The density of states near the Fermi level, degree of spin polarisation near the Fermi level and maximum atomic spin moment below were calculated for 14 crystals that contain oxygen with PBE, using Quantum ESPRESSO 7.5. The structures were relaxed beforehand with PBEsol, a different method. Unlike the other columns, the mean atomic mass is taken from the formula.

```
crystal	DOS within 0.2 eV of the Fermi level (states/eV per atom)	mean atomic mass (u)	degree of spin polarisation (%)	max. spin moment of an atom (μB)
La2NiSnO6 (P4/mmm)	0.15	55	3.53	0.56
Li2HfVO4 (P4/mmm)	0.25	38	48.53	1.45
Sr2RuBiO6 (P4/mmm)	0.32	58	65.82	1.10
Li2FeO2 (P-3m1)	0.34	20	100.00	3.41
VCrO4 (Cmmm)	0.34	28	96.32	1.89
ScRuBi2O6 (P4/mmm)	0.34	66	36.96	0.67
Sr2MgOsO6 (Fm-3m)	0.36	49	74.13	0.83
LiAlCo2O4 (C2/m)	0.41	27	100.00	2.46
ScFeBi2O6 (C2/m)	0.42	61	75.78	2.33
Sr2RuSnO6 (I4/m)	0.49	49	99.93	1.07
NbVO4 (I-4m2)	0.54	35	89.53	1.36
RuPbSeO3 (Amm2)	0.57	73	25.07	0.61
LaCoO3 (Imma)	0.75	49	60.43	0.96
LaCoO3 (cubic perovskite)	0.78	49	77.37	1.18
```

Maximum atomic spin moment and degree of spin polarisation near the Fermi level mostly rise together: a larger maximum atomic spin moment usually means a higher degree of spin polarisation near the Fermi level. Not all crystals follow this. Li2HfVO4 has a larger maximum atomic spin moment than Sr2RuSnO6 (1.45 μB against 1.07 μB) but a lower degree of spin polarisation near the Fermi level (48.53 % against 99.93 %).

ScFeBi2O6 also deviates. Its maximum atomic spin moment of 2.33 μB is larger than the 1.36 μB of NbVO4, but its degree of spin polarisation near the Fermi level of 75.78 % is lower than the 89.53 % of NbVO4. The maximum atomic spin moment ranges from 0.56 μB for La2NiSnO6 to 3.41 μB for Li2FeO2.